## Volume per atom, minimum optical phonon frequency, density of states near the Fermi level and maximum zone-centre phonon frequency without LO shift across crystals of three elements

For 10 crystals of three elements, the volume per atom, minimum optical phonon frequency, density of states near the Fermi level and maximum zone-centre phonon frequency without LO shift below were calculated with PBEsol in VASP.

\begin{tabular}{lrrrr}
\hline
crystal & volume per atom (Å³) & min. optical phonon at Γ (cm⁻¹) & DOS within 0.2 eV of the Fermi level (states/eV per atom) & max. phonon at Γ, no LO shift (cm⁻¹) \\
\hline
B3PN2 (P3m1) & 7.64 & 246 & 0.06 & 1051.11 \\
HfCo3C (Pm-3m) & 10.83 & 142 & 0.88 & 633.86 \\
Be2PtRu (P4/mmm) & 10.80 & 118 & 0.60 & 505.06 \\
MnAlNi2 (Heusler) & 11.65 & 176 & 0.67 & 325.86 \\
CaIn2Si2 (P4mm) & 27.14 & 43 & 0.17 & 324.84 \\
ScZn2Ni (Heusler) & 14.16 & 146 & 0.47 & 287.78 \\
TaNb2Mo3 (P4/mmm) & 16.30 & 78 & 0.58 & 257.13 \\
SrMg2In (P4/mmm) & 28.36 & 78 & 0.52 & 215.75 \\
MgZn2Te3 (P-3m1) & 23.79 & -36 & 0.41 & 213.94 \\
CuSiSb2 (P4/mmm) & 19.47 & 28 & 0.50 & 150.61 \\
\hline
\end{tabular}

No clear trend links density of states near the Fermi level and volume per atom across these crystals. The highest density of states near the Fermi level belongs to HfCo3C, the lowest to B3PN2. If a phonon frequency in the table is negative, it is imaginary, and the structure is then not stable in its current form.